Calculations with rSCAN in VASP provide the density of states near the Fermi level and Fermi velocity of the 11 crystals that contain aluminium shown in the table below.

```
crystal     structure  DOS within 0.2 eV of the Fermi level (states/eV per atom)  mean Fermi velocity (×10⁵ m/s)
Ti2AlN            R3m                                                       0.44                            3.76
Al2Mo    antifluorite                                                       0.52                            5.84
Al2Ru    antifluorite                                                       0.39                            7.97
LiAl2Ir       Heusler                                                       0.37                            8.14
Al2NiPt       Heusler                                                       0.37                            8.31
LiAl2Rh       Heusler                                                       0.35                            8.52
Al2CuAg         P-6m2                                                       0.22                            9.18
AlCu3          P4/mmm                                                       0.29                           10.57
Al2NiCu       Heusler                                                       0.22                           10.67
LiAl2Pd       Heusler                                                       0.21                           11.20
AlAu             Cmmm                                                       0.20                           13.79
```

The density of states near the Fermi level is highest for Al2Mo, at 0.52 states/eV per atom, and lowest for AlAu, at 0.20 states/eV per atom. A higher Fermi velocity is, for the most part, accompanied by a lower density of states near the Fermi level. One departure concerns Al2Mo and Ti2AlN. With a Fermi velocity of 5.84 ×10⁵ m/s, Al2Mo exceeds Ti2AlN (3.76 ×10⁵ m/s), while its density of states near the Fermi level, at 0.52 states/eV per atom, is higher than that of Ti2AlN, at 0.44 states/eV per atom. A mean density of states near the Fermi level of 0.24 states/eV per atom is found for the 3 crystals that contain copper, as against 0.36 states/eV per atom for the rest of the table.